Using SevenNet at the SevenNet-0 level, we obtain the elastic constant C44 and maximum zone-centre phonon frequency without LO shift of 11 crystals that contain tantalum, listed in the table.

```
crystal,structure,C44 (GPa),"max. phonon at Γ, no LO shift (cm⁻¹)"
Ta3Nb,P4/mmm,6.25,120.08
Ta3Cu5,P-6m2,7.97,271.76
Ta3NbAl12,Im-3m,19.16,311.53
Ti2Ta2NbRu5,P4/mmm,36.29,234.43
TaCo3Ru3Mo,P-4m2,41.04,190.61
TaCo2Cu,P4/mmm,54.12,223.17
Ta2SeC,P-6m2,56.60,360.82
LiTaO3,R-3c,98.04,870.12
TaW2C3,P-6m2,112.55,646.14
Ta5C6,P6_3/mcm,126.43,647.22
Ta2NbC3,P-3m1,177.06,580.42
```

- The elastic constant C44 is highest for Ta2NbC3, at 177.06 GPa, and lowest for Ta3Nb, at 6.25 GPa.
- Crystals with a higher elastic constant C44 mostly have a higher maximum zone-centre phonon frequency without LO shift as well.
- A case that does not fit is the comparison of TaCo3Ru3Mo (elastic constant C44 41.04 GPa, maximum zone-centre phonon frequency without LO shift 190.61 cm⁻¹) with Ta3Cu5 (elastic constant C44 7.97 GPa, maximum zone-centre phonon frequency without LO shift 271.76 cm⁻¹), where the higher elastic constant C44 is accompanied by a lower maximum zone-centre phonon frequency without LO shift.
- A further exception appears for TaCo2Cu and Ta3NbAl12. Although TaCo2Cu has the higher elastic constant C44, with 54.12 GPa against 19.16 GPa for Ta3NbAl12, the calculation gives TaCo2Cu a maximum zone-centre phonon frequency without LO shift of 223.17 cm⁻¹, which is lower than the 311.53 cm⁻¹ of Ta3NbAl12.
- The mean elastic constant C44 is 118.16 GPa among the 4 crystals that contain carbon and 37.55 GPa among the others.